## Calculated density, mean nearest-neighbour distance, maximum zone-centre phonon frequency without LO shift and density of states near the Fermi level of crystals that contain tantalum

The table below lists the density, mean nearest-neighbour distance, maximum zone-centre phonon frequency without LO shift and density of states near the Fermi level of 9 crystals that contain tantalum, as they were calculated with PBE in VASP 6.6.1.

| crystal | density (g/cm³) | mean nearest-neighbour distance (Å) | max. phonon at Γ, no LO shift (cm⁻¹) | DOS within 0.2 eV of the Fermi level (states/eV per atom) |
|---|---|---|---|---|
| TaRu (CsCl type) | 14.648 | 2.7486 | 136 | 1.6 |
| TaGa3 (I4/mmm) | 10.086 | 2.7093 | 215 | 0.2 |
| TaAl2 (fluorite) | 6.346 | 2.7127 | 262 | 1.1 |
| TiTaSi2 (Immm) | 7.740 | 2.5797 | 375 | 0.5 |
| TiTaSi2 (R-3m) | 7.061 | 2.5495 | 380 | 0.6 |
| TaNbP2 (Cm) | 8.714 | 2.4982 | 416 | 0.2 |
| TaVN2 (P-3m1) | 10.909 | 2.1348 | 555 | 0.4 |
| HfTa2C3 (I4/mmm) | 13.739 | 2.2420 | 638 | 0.3 |
| TaNbC2 (P-4m2) | 8.752 | 2.0926 | 703 | 0.4 |

Of all the crystals listed, TaRu had the largest mean nearest-neighbour distance and TaNbC2 the smallest. Where the maximum zone-centre phonon frequency without LO shift was higher, the mean nearest-neighbour distance was mostly smaller. This did not hold for TaAl2 and TaGa3. The maximum zone-centre phonon frequency without LO shift of TaAl2 was higher (262 cm⁻¹ against 215 cm⁻¹), while its mean nearest-neighbour distance was larger (2.7127 Å against 2.7093 Å).